# Distance to the site's neighbours and change in volume per atom for a set of point defects in crystals that contain boron

Each row is one of 11 point defects in crystals that contain boron. The columns give the distance to the site's neighbours and change in volume per atom. These were calculated in Quantum ESPRESSO with PBE.

```
crystal,crystal structure,defect,mean distance to neighbours (Å),change in volume (%)
LaBO3,P2_1/m,"N-doped, cell of 30 atoms",1.421,0.585
BN,I-4m2,"6.25% Si, −2% biaxial strain in the (001) plane",1.694,2.272
ScBO3,R-3c,"Ge-doped, cell of 40 atoms",1.814,2.266
Al2B3PN4,Imm2,16.7% Si,1.827,4.225
B3PN2,Cm,"Ge-doped, cell of 36 atoms",1.841,4.327
B2SbAs,P-4m2,25% Ge,2.129,0.132
AlB2P3,P3m1,"Si-doped, cell of 24 atoms",2.260,3.653
In3BAs4,Pm,16.7% Fe,2.494,-5.192
InBP2,P-4m2,"Ge-doped, cell of 32 atoms",2.503,4.241
Mo4BP2C,P-3m1,"As-doped, cell of 32 atoms",2.648,0.837
LaB4C2,Amm2,"Hf-doped, cell of 28 atoms",2.997,-1.232
```

The distance to the site's neighbours ranges from 1.421 Å for N-doped LaBO3 to 2.997 Å for Hf-doped LaB4C2. Knowing the distance to the site's neighbours does not help to predict the change in volume per atom in this set. The mean distance to the site's neighbours is 1.787 Å for the crystals that contain nitrogen. There are 3 of them. The mean for all other crystals is 2.283 Å. In3BAs4 with 16.7% Fe and Ge-doped InBP2 are close in distance to the site's neighbours (2.494 Å and 2.503 Å). They are far apart in change in volume per atom (-5.192 % and 4.241 %).